The change in volume per atom, maximum atomic spin moment and substitution energy of point defects in crystals that contain tin

For 9 point defects in crystals that contain tin, the change in volume per atom, maximum atomic spin moment and substitution energy were calculated with r2SCAN+D3(BJ) using the unnamed plane-wave code and are given below.

| crystal | crystal structure | defect | change in volume (%) | max. spin moment of an atom (μB) | substitution energy (eV) |
|---|---|---|---|---|---|
| Mg2SiSnO6 | R3 | B-doped, cell of 40 atoms | 1.3 | 0.23 | 4.6 |
| Cu2ZnSnSe4 | I-42m | Re-doped, cell of 40 atoms | -1.4 | 0.60 | 2.3 |
| SnSeS | P3m1 | N-doped, cell of 36 atoms | -1.1 | 0.74 | 3.1 |
| Pt2Sn3S10 | C2/m | As-doped, cell of 45 atoms | -0.6 | 0.33 | 2.3 |
| ZrSnS4 | P-3m1 | V-doped, cell of 24 atoms | -2.6 | 1.12 | 3.1 |
| SnS2 | Fd-3m | Re-doped, cell of 24 atoms | -1.1 | 1.83 | 0.7 |
| MgSnO2 | Pm | In-doped, cell of 24 atoms | 0.8 | 0.08 | 3.5 |
| Si3SnO8 | Immm | Bi-doped, cell of 48 atoms | 2.0 | 0.15 | 5.1 |
| HfSnS4 | P-3m1 | V-doped, cell of 24 atoms | -2.7 | 1.07 | -0.6 |

With 5.1 eV, Bi-doped Si3SnO8 shows the highest substitution energy. V-doped HfSnS4 shows the lowest, with -0.6 eV. Crystals with a higher substitution energy tend to have a larger change in volume per atom as well. The trend does not hold for V-doped ZrSnS4 and Re-doped SnS2. Although the substitution energy of V-doped ZrSnS4 is higher (3.1 eV versus 0.7 eV), its change in volume per atom, -2.6 %, is smaller than that of Re-doped SnS2, -1.1 %. The mean substitution energy is 4.4 eV among the 3 crystals that contain oxygen and 1.8 eV among the others. Each defect is neutral. The reference for exchanged atoms is the corresponding pure element.